Calculated data: Poisson's ratio, minimum optical phonon frequency and elastic constant C12 of 15 crystals of three elements. Method: MACE-MPA-0. Program: MACE.

```json
[
  {"crystal": "Ge3Te2S (I4/mmm)", "Poisson's ratio": 0.26, "min. optical phonon at Γ (cm⁻¹)": -138, "C12 (GPa)": 56.5},
  {"crystal": "Hf5GeN8 (F-43m)", "Poisson's ratio": 0.30, "min. optical phonon at Γ (cm⁻¹)": 41, "C12 (GPa)": 154.9},
  {"crystal": "GaInSb2 (P-4m2)", "Poisson's ratio": 0.30, "min. optical phonon at Γ (cm⁻¹)": 50, "C12 (GPa)": 18.1},
  {"crystal": "Zn3Ga2O6 (R3m)", "Poisson's ratio": 0.36, "min. optical phonon at Γ (cm⁻¹)": 56, "C12 (GPa)": 140.9},
  {"crystal": "Ta2VN3 (P-6)", "Poisson's ratio": 0.37, "min. optical phonon at Γ (cm⁻¹)": 68, "C12 (GPa)": 247.9},
  {"crystal": "MgGeS3 (R-3)", "Poisson's ratio": 0.34, "min. optical phonon at Γ (cm⁻¹)": 91, "C12 (GPa)": 67.7},
  {"crystal": "Hf3C2N (P-3m1)", "Poisson's ratio": 0.22, "min. optical phonon at Γ (cm⁻¹)": 91, "C12 (GPa)": 157.0},
  {"crystal": "MnCuAg2 (P4/mmm)", "Poisson's ratio": 0.36, "min. optical phonon at Γ (cm⁻¹)": 92, "C12 (GPa)": 66.4},
  {"crystal": "Ta2Al3Co (R-3m)", "Poisson's ratio": 0.26, "min. optical phonon at Γ (cm⁻¹)": 96, "C12 (GPa)": 110.8},
  {"crystal": "Hf3CrN4 (Pm-3m)", "Poisson's ratio": 0.31, "min. optical phonon at Γ (cm⁻¹)": 102, "C12 (GPa)": 155.8},
  {"crystal": "NbMoC (P4/nmm)", "Poisson's ratio": 0.30, "min. optical phonon at Γ (cm⁻¹)": 126, "C12 (GPa)": 203.0},
  {"crystal": "Ni2AgSn (Heusler)", "Poisson's ratio": 0.39, "min. optical phonon at Γ (cm⁻¹)": 130, "C12 (GPa)": 126.2},
  {"crystal": "Cr3MoSi4 (R3)", "Poisson's ratio": 0.26, "min. optical phonon at Γ (cm⁻¹)": 136, "C12 (GPa)": 109.1},
  {"crystal": "TiGaCo2 (P4/mmm)", "Poisson's ratio": 0.31, "min. optical phonon at Γ (cm⁻¹)": 147, "C12 (GPa)": 97.5},
  {"crystal": "ScCrO3 (R32)", "Poisson's ratio": 0.31, "min. optical phonon at Γ (cm⁻¹)": 192, "C12 (GPa)": 153.4}
]
```

Sorting by elastic constant C12 does not put the minimum optical phonon frequency in any clear order. Crystals that contain nitrogen number 4. On average their elastic constant C12 is 178.9 GPa. For the remaining crystals it is 104.5 GPa.

Ta2VN3 has the highest elastic constant C12 in the table, 247.9 GPa. GaInSb2 has the lowest elastic constant C12, 18.1 GPa. Hf5GeN8 and ScCrO3 have nearly the same elastic constant C12, 154.9 GPa and 153.4 GPa. Their minimum optical phonon frequency differs clearly: 41 cm⁻¹ for Hf5GeN8, 192 cm⁻¹ for ScCrO3. In this table, an imaginary frequency is given with a minus sign. A structure with one is not stable as it stands.